Poisson's ratio, effective electron mass and shear modulus for a set of crystals that contain bromine

We calculated the Poisson's ratio, effective electron mass and shear modulus of 15 crystals that contain bromine with rVV10 in the unnamed code, and the table summarizes the results.

| crystal | structure | Poisson's ratio | electron mass (mₑ) | shear modulus (GPa) |
|---|---|---|---|---|
| SnH22C16Br6N2F2 | P-1 | 0.38 | 2.24 | 3.48 |
| SnAs2H22C16Br6F2 | P-1 | 0.34 | 1.59 | 3.92 |
| SiH22C16Br6N2F2 | P-1 | 0.36 | 2.15 | 4.30 |
| C5Br4 | P2_1/c | 0.35 | 1.23 | 4.62 |
| HgH4C3Br2N | P-1 | 0.34 | 1.14 | 4.87 |
| Pb3I5Br | P3m1 | 0.32 | 0.40 | 7.20 |
| Sn3I5Br | P3m1 | 0.32 | 0.39 | 7.27 |
| HgGe2Br6 | P-3m1 | 0.33 | 0.50 | 8.52 |
| GePbI2Br2 | P2/m | 0.30 | 0.34 | 9.09 |
| CdGe2Br6 | P-3m1 | 0.30 | 0.33 | 9.72 |
| MgGe2Br6 | P-3m1 | 0.30 | 0.35 | 9.91 |
| CaHfBr6 | Pmma | 0.32 | 0.83 | 11.49 |
| NbBr3O | C2/m | 0.30 | 1.81 | 11.68 |
| ThCa2HfBr12 | Pmm2 | 0.31 | 1.15 | 11.78 |
| Ge2BrN | Pmn2_1 | 0.24 | 0.44 | 17.70 |

The effective electron mass is largest for SnH22C16Br6N2F2 (2.24 mₑ) and smallest for CdGe2Br6 (0.33 mₑ). Crystals with a higher Poisson's ratio mostly have a larger effective electron mass as well, though this is a tendency and not a strict rule. Compare HgGe2Br6 with NbBr3O. Although HgGe2Br6 has the higher Poisson's ratio (0.33 versus 0.30), its effective electron mass of 0.50 mₑ is smaller than the 1.81 mₑ of NbBr3O. Averaged over the 3 crystals that contain fluorine, the effective electron mass is 1.99 mₑ. For the remaining crystals the mean is 0.74 mₑ.